# Maximum atomic spin moment and defect formation energy of point defects in crystals that contain sulfur

For 6 point defects in crystals that contain sulfur I have computed the maximum atomic spin moment and defect formation energy with r2SCAN+D3(BJ), using GPAW. The results are collected in the table below.

| crystal | crystal structure | defect | max. spin moment of an atom (μB) | defect formation energy (eV) |
|---|---|---|---|---|
| VMoS4 | P-6m2 | Mo vacancy, cell of 23 atoms | 0.98 | 7.164 |
| TiSnSe2S2 | P3m1 | Se vacancy (next to 3 Ti), cell of 23 atoms | 0.52 | 2.252 |
| BiSBr | Pnma | S-on-Br antisite, cell of 24 atoms | 0.43 | 2.208 |
| SnS2 | CdI2 type | Sn vacancy, cell of 26 atoms | 0.35 | 6.446 |
| Al4Se3S | Cm | Al-on-S antisite, cell of 32 atoms | 0.08 | 5.044 |
| Hf2SeS3 | P3m1 | Se vacancy, cell of 23 atoms | 0.00 | 4.078 |

I can see no clear relation between maximum atomic spin moment and defect formation energy in this table. The highest defect formation energy in the table belongs to the Mo vacancy in VMoS4 and the lowest to the S-on-Br antisite in BiSBr. For the defect energies, I take the pure elements as the source and sink of atoms and consider only neutral defects.